For 9 crystals that contain chromium, the density of states near the Fermi level, density, formation energy and volume per atom were calculated with PBEsol using Quantum ESPRESSO and are given below.

```
crystal,DOS within 0.2 eV of the Fermi level (states/eV per atom),density (g/cm³),formation energy (eV/atom),volume per atom (Å³)
TiCrO4 (Cmmm),0.3,4.6,-2.52,9.88
Ta4Cr2N3 (C2/m),0.6,13.4,-0.84,11.94
CrWCN (P3m1),0.5,11.9,-0.39,9.15
CrMoCN (P3m1),0.5,8.0,-0.37,9.03
TiCr2WC2 (P4mm),0.6,9.4,-0.34,10.65
TaCrC2 (P4/mmm),0.6,10.7,-0.21,10.00
Cr3Ge (Pm-3n),0.7,8.2,-0.17,11.60
CrCo2 (I4/mmm),1.4,9.2,0.09,10.26
MnCr2Co (P3m1),1.4,8.5,0.17,10.70
```

Among these crystals, the volume per atom of Ta4Cr2N3 is largest, at 11.94 Å³. That of CrMoCN is smallest, at 9.03 Å³. A higher density of states near the Fermi level mostly goes with a larger volume per atom. The trend does not hold for CrCo2 and Ta4Cr2N3. Although the density of states near the Fermi level of CrCo2 is higher (1.4 states/eV per atom versus 0.6 states/eV per atom), its volume per atom, 10.26 Å³, is smaller than that of Ta4Cr2N3, 11.94 Å³. For the 4 crystals that contain carbon, the volume per atom averages 9.71 Å³, compared with 10.88 Å³ for the rest.